# Computed c-axis phonon-limited electron mobility at 300 K, volume per atom and basal-plane phonon-limited hole mobility at 300 K: crystals of space group P-4m2 that contain phosphorus

For 7 crystals of space group P-4m2 that contain phosphorus, c-axis phonon-limited electron mobility at 300 K, volume per atom and basal-plane phonon-limited hole mobility at 300 K were calculated with PBEsol in Quantum ESPRESSO and are tabulated below. For the mobility, the bands were fitted to HSE06 in VASP, and the electron–phonon couplings come from a GGA in Quantum ESPRESSO.

| crystal | c-axis phonon-limited electron mobility at 300 K (cm²/(V s)) | volume per atom (Å³) | basal-plane phonon-limited hole mobility at 300 K (cm²/(V s)) |
|---|---|---|---|
| GaAlP2 | 333.56 | 20.257 | 137.19 |
| Al2AsP | 842.75 | 21.624 | 156.51 |
| AlInP2 | 431.62 | 22.751 | 184.75 |
| GaInP2 | 2324.34 | 22.606 | 254.78 |
| B2PN | 70.15 | 8.608 | 263.18 |
| AlBP2 | 309.14 | 15.692 | 406.40 |
| Al2SbP | 819.32 | 24.443 | 763.63 |

The volume per atom spans from 8.608 Å³ for B2PN to 24.443 Å³ for Al2SbP. A higher c-axis phonon-limited electron mobility at 300 K mostly goes with a larger volume per atom. An exception: Al2AsP has the higher c-axis phonon-limited electron mobility at 300 K (842.75 cm²/(V s) against 431.62 cm²/(V s) for AlInP2) but a smaller volume per atom (21.624 Å³ against 22.751 Å³).